# Minimum direct gap, ionisation energy and electron affinity for a set of films with (010) faces

Below are the minimum direct gap, ionisation energy and electron affinity of 12 films with (010) faces, all calculated in SIESTA at the PBE+D3(BJ) level. The geometries come from an earlier relaxation with PBEsol.

\begin{tabular}{lrrrrr}
\hline
crystal & crystal structure & film & minimum direct gap (eV) & ionisation energy (eV) & electron affinity (eV) \\
\hline
SiGeSnN4(010) & P2\_1/m & 7.8 Å & 0.271 & 5.517 & 5.25 \\
Si2GeN4(010) & P2\_1/m & 4.4 Å & 0.704 & 5.812 & 5.17 \\
GaIn4AsP4(010) & Cm & 6.2 Å & 0.766 & 5.056 & 4.48 \\
LiAuTe4(010) & P2/c & 4.4 Å & 1.015 & 4.940 & 4.08 \\
AlGa2As3(010) & Cm & 18.1 Å & 1.126 & 4.911 & 3.95 \\
ZnCdHg4Se6(010) & Cm & 6.4 Å & 1.339 & 5.452 & 4.11 \\
MgZn2CdO4(010) & Cm & 6.6 Å & 1.597 & 5.772 & 4.18 \\
AlIn2P3(010) & Imm2 & 12.2 Å & 1.682 & 5.106 & 3.80 \\
La2S2O(010) & Pnma & 8.1 Å & 2.230 & 4.147 & 1.94 \\
Al4AsP3(010) & Cm & 3.9 Å & 2.262 & 5.746 & 3.57 \\
Si3GeO8(010) & Immm & 9.0 Å & 2.946 & 7.713 & 4.77 \\
CsPbBr3(010) & Pnma & 9.1 Å & 3.251 & 5.756 & 2.51 \\
\hline
\end{tabular}

The largest electron affinity belongs to SiGeSnN4(010) (5.25 eV), the smallest to La2S2O(010) (1.94 eV). Where the electron affinity is larger, the minimum direct gap tends to be smaller. Compare Si3GeO8(010) and AlGa2As3(010): the electron affinity is 4.77 eV against 3.95 eV, so larger for Si3GeO8(010), but the minimum direct gap of Si3GeO8(010), 2.946 eV, is larger than the 1.126 eV of AlGa2As3(010).